Calculations with MACE-MPA-0 in MACE gave the change in volume per atom and distance to the site's neighbours of 7 point defects in crystals that contain antimony, which are listed in the table.

| crystal | crystal structure | defect | change in volume (%) | mean distance to neighbours (Å) |
|---|---|---|---|---|
| Al5InSb6 | C222 | Hg-doped, cell of 24 atoms | 1.8 | 2.82 |
| GaInSbAs | R3m | 14.3% Se | 1.1 | 2.76 |
| Al4GaSb4P | R3m | Ge-doped, cell of 40 atoms | 1.1 | 2.74 |
| AlInSbAs | Pmm2 | 25% Cd | 2.8 | 2.72 |
| ScNiSb | half-Heusler | 12.5% Hf | -0.5 | 2.61 |
| Al4SbP3 | R3m | Fe-doped, cell of 32 atoms | -0.4 | 2.35 |
| KSbO3 | R-3 | Ge-doped, cell of 40 atoms | -1.6 | 1.97 |

Of all entries, AlInSbAs with 25% Cd gave the largest change in volume per atom (2.8 %) and Ge-doped KSbO3 the smallest (-1.6 %). Where the distance to the site's neighbours was larger, the change in volume per atom was usually larger too. GaInSbAs with 14.3% Se (distance to the site's neighbours 2.76 Å, change in volume per atom 1.1 %) and AlInSbAs with 25% Cd (distance to the site's neighbours 2.72 Å, change in volume per atom 2.8 %) did not fit: the crystal with the larger distance to the site's neighbours had the smaller change in volume per atom.